**Maximum atomic spin moment, distance to the site's neighbours and maximum gap near the Fermi level of ruthenium-doped crystals**

The table lists the maximum atomic spin moment, distance to the site's neighbours and maximum gap near the Fermi level of 6 ruthenium-doped crystals, calculated with PBEsol in the unnamed code.

| crystal | crystal structure | defect | max. spin moment of an atom (μB) | mean distance to neighbours (Å) | max. gap near the Fermi level (eV) |
|---|---|---|---|---|---|
| LaAlO3 | R-3c | Ru-doped, cell of 40 atoms | 0.6 | 2.01 | 2.1 |
| LaNbO4 | I4_1/a | Ru-doped, cell of 48 atoms | 0.5 | 1.83 | 1.6 |
| GaN | zinc blende | Ru-doped, cell of 32 atoms | 0.4 | 1.99 | 1.3 |
| V2O5 | Pmmn | Ru-doped, cell of 28 atoms | 0.4 | 1.88 | 0.8 |
| MgMn4O6 | P-1 | Ru-doped, cell of 33 atoms | 3.6 | 2.07 | 0.3 |
| SnO2 | P4_2/mnm | Ru-doped, cell of 24 atoms | 1.2 | 2.00 | 0.3 |

Crystals with a larger distance to the site's neighbours mostly had a larger maximum atomic spin moment as well. Ru-doped GaN and Ru-doped LaNbO4 did not follow this tendency. Ru-doped GaN had the larger distance to the site's neighbours of the two (1.99 Å against 1.83 Å), but its maximum atomic spin moment of 0.4 μB was smaller than the 0.5 μB of Ru-doped LaNbO4.